We calculated the density of states near the Fermi level and change in volume per atom of 10 point defects in crystals that contain nitrogen with PBE, using the unnamed code, and the results are listed below.

| crystal | crystal structure | defect | DOS within 0.4 eV of the Fermi level (states/eV per atom) | change in volume (%) |
|---|---|---|---|---|
| ZrHfN2 | C2/m | 6.25% C | 0.3 | 0.50 |
| CrN | I4/mmm | S-doped, cell of 32 atoms | 0.5 | 3.16 |
| TiNb4N5 | I4/mmm | W-doped, cell of 50 atoms | 0.5 | −0.21 |
| NbMoN2 | Pmm2 | 12.5% C | 0.3 | 0.38 |
| Zr3CN2 | C2/m | B-doped, cell of 24 atoms | 0.3 | 0.96 |
| ZrHfTiN3 | Imm2 | F-doped, cell of 30 atoms | 0.4 | 1.40 |
| HfTi2N3 | P2/m | C-doped, cell of 24 atoms | 0.4 | 0.60 |
| Zr4CN3 | Pmmm | B-doped, cell of 32 atoms | 0.3 | 0.71 |
| Zr2Hf3N5 | R-3m | O-doped, cell of 30 atoms | 0.3 | 0.30 |
| GaInSbN | R3m | Cd-doped, cell of 28 atoms | 0.3 | 0.42 |

Knowing the change in volume per atom of one of these crystals tells you little about its density of states near the Fermi level.